Electronic permittivity, volume per atom, density and band gap for crystals that contain oxygen

Calculated values of electronic permittivity, volume per atom, density and band gap follow for 9 crystals that contain oxygen. Method: PBEsol. Program: VASP.

| crystal | structure | electronic relative permittivity | volume per atom (Å³) | density (g/cm³) | band gap (eV) |
|---|---|---|---|---|---|
| RbYSO | Pmm2 | 3.60 | 27.642 | 3.34 | 1.41 |
| AcBrO | P4/nmm | 4.55 | 22.489 | 7.95 | 3.95 |
| SiO2 | P6_322 | 2.16 | 16.003 | 2.08 | 5.51 |
| NbVBi2O8 | I-4m2 | 5.51 | 14.907 | 6.40 | 2.61 |
| MgV2O6 | Amm2 | 3.62 | 14.871 | 2.76 | 1.88 |
| AlPO4 | P3_121 | 2.41 | 13.200 | 2.56 | 5.66 |
| Sr2ZrTiO6 | Fm-3m | 5.35 | 12.915 | 5.28 | 2.41 |
| SrTiO3 | I4/mcm | 6.37 | 11.804 | 5.16 | 1.92 |
| Ti3SiO8 | Immm | 6.99 | 9.709 | 4.27 | 1.52 |

Crystals with a higher density mostly have a higher electronic permittivity as well. AcBrO goes against this. Its density is higher than that of Ti3SiO8 (7.95 g/cm³ against 4.27 g/cm³), yet its electronic permittivity is lower (4.55 against 6.99).